## Crystals of space group P2/m that contain iridium: mean nearest-neighbour distances

For 10 crystals of space group P2/m that contain iridium, we calculated the mean nearest-neighbour distances with PBE, running VASP 6.6.1. Here is what came out. The mean atomic mass in the table follows from the formula alone, so no calculation was needed for it. These calculations don't settle whether each crystal can be made. A few of them exist only on paper so far.

```
crystal,mean nearest-neighbour distance (Å),mean atomic mass (u)
TiIrMo2O8,1.986,47
TiIrRu2O8,1.976,48
IrRu2WO8,1.960,59
NaLiIr2O4,2.161,60
CoIr2RuSi8,2.369,64
RhIr3O8,1.974,67
Ta3IrO8,2.001,72
Al7Pt4Ir,2.502,97
IrMoTe2Se2,2.600,117
PtIr3,2.662,193
```

At the top end of the mean nearest-neighbour distance column is PtIr3 (2.662 Å), and at the bottom end is IrRu2WO8 (1.960 Å). Where the mean atomic mass is higher, the mean nearest-neighbour distance is usually larger too. IrRu2WO8 and TiIrMo2O8 go against this. The mean atomic mass of IrRu2WO8 is higher (59 u versus 47 u), but its mean nearest-neighbour distance, 1.960 Å, is smaller than the 1.986 Å of TiIrMo2O8.